Calculated formation energy and mean nearest-neighbour distance of crystals that contain barium

Calculations with MACE-MPA-0 in MACE 0.3.16 gave the formation energy and mean nearest-neighbour distance shown here. The set covers 15 crystals that contain barium. The mean atomic mass is not a calculated result. It follows from the formula.

| crystal | structure | formation energy (eV/atom) | mean atomic mass (u) | mean nearest-neighbour distance (Å) |
|---|---|---|---|---|
| BaSrHfNbO6 | P4_2/mmc | -3.190 | 59.2 | 2.24 |
| BaNiCuAs2 | I-4m2 | -0.565 | 81.9 | 2.62 |
| BaRu2As2 | I4/mmm | -0.707 | 97.9 | 2.66 |
| BaNi2P2 | I4/mmm | -0.796 | 63.3 | 2.47 |
| Ba3Ti4PbO12 | I4mm | -3.042 | 50.1 | 2.07 |
| Ba3SeO2 | I4/mmm | -2.210 | 87.2 | 2.72 |
| BaGeH2O4 | I-42d | -1.981 | 34.5 | 1.49 |
| BaCaO2 | P4/mmm | -2.654 | 52.4 | 2.63 |
| BaBiO3 | P2_1/c | -1.980 | 78.9 | 2.30 |
| Ba2Sr2Zr2SnPbO12 | P-4m2 | -2.715 | 57.5 | 2.27 |
| BaSnO3 | Imma | -2.329 | 60.8 | 2.26 |
| BaSrCuTeO2 | P4mm | -1.803 | 74.7 | 2.51 |
| Ba2YTi3O8 | P4/mmm | -3.155 | 45.4 | 2.15 |
| BaSrScBiO6 | R3 | -2.561 | 57.5 | 2.23 |
| BaCu | P6_3/mmc | -0.065 | 100.4 | 2.97 |

A higher mean atomic mass usually goes with a higher formation energy in this table. BaSrHfNbO6 goes against this. Its mean atomic mass is higher than that of BaGeH2O4 (59.2 u against 34.5 u). Yet its formation energy is lower (-3.190 eV/atom against -1.981 eV/atom). Group 1: the 11 crystals that contain oxygen, mean formation energy -2.511 eV/atom. Group 2: all others, mean formation energy -0.533 eV/atom. Top of the range in formation energy: BaCu, -0.065 eV/atom. Bottom: BaSrHfNbO6, -3.190 eV/atom.